## Crystals of space group Pnma compared by density and volume per atom

The rows hold 6 crystals of space group Pnma. Their density and volume per atom are calculated values, obtained with LDA in GPAW. Mean atomic masses follow from the formulas. They are not results of the calculations.

| crystal | density (g/cm³) | mean atomic mass (u) | volume per atom (Å³) |
|---|---|---|---|
| NiB | 7.54 | 35 | 7.650 |
| HfFeSi | 10.50 | 87 | 13.831 |
| TiPtSi | 10.52 | 90 | 14.262 |
| HfPtSi | 14.36 | 134 | 15.483 |
| ZrPtSi | 11.04 | 105 | 15.758 |
| HfPbS3 | 7.26 | 96 | 22.057 |

No crystal in the table exceeds HfPtSi in density, at 14.36 g/cm³. None falls below HfPbS3, at 7.26 g/cm³. Mean atomic mass and density go together, as a rule. A higher mean atomic mass mostly comes with a higher density. One exception is HfPbS3. Its mean atomic mass is higher than that of HfFeSi, 96 u against 87 u. Yet its density is lower, 7.26 g/cm³ against 10.50 g/cm³. Why is HfPbS3 the less dense one? Its atoms occupy more volume, 22.057 Å³ against 13.831 Å³ for HfFeSi. That outweighs their greater mass, since density is mass over volume. Averaged over the 3 crystals that contain platinum, the density is 11.97 g/cm³. Over all other crystals it is 8.43 g/cm³. Going down a group gives TiPtSi 10.52 g/cm³, ZrPtSi 11.04 g/cm³, HfPtSi 14.36 g/cm³. The density goes up every time.